Comparing Drude plasma energy and mean nearest-neighbour distance in crystals of space group P4/mmm

The table below lists the Drude plasma energy and mean nearest-neighbour distance of 10 crystals of space group P4/mmm. All values were calculated with r2SCAN in the unnamed code.

| crystal | Drude plasma energy (eV) | mean nearest-neighbour distance (Å) |
|---|---|---|
| VWGe4 | 3.57 | 2.65 |
| MgTiPt2 | 4.87 | 2.74 |
| Ti2NiW | 4.89 | 2.66 |
| CoW | 6.60 | 2.62 |
| Ti2TaMo3 | 7.35 | 2.75 |
| TaNb2Mo3 | 7.81 | 2.79 |
| TaNb | 7.96 | 2.86 |
| TiWCN | 8.39 | 2.14 |
| TaNb3 | 8.50 | 2.86 |
| Zn2CuAg | 9.11 | 2.58 |

It is instructive to compare TiWCN with TaNb3. Their Drude plasma energy is almost the same (8.39 eV and 8.50 eV), yet the mean nearest-neighbour distance is 2.14 Å for TiWCN and 2.86 Å for TaNb3. If we compare the Drude plasma energy with the mean nearest-neighbour distance, no clear pattern appears. Knowing one of them here does not tell us much about the other.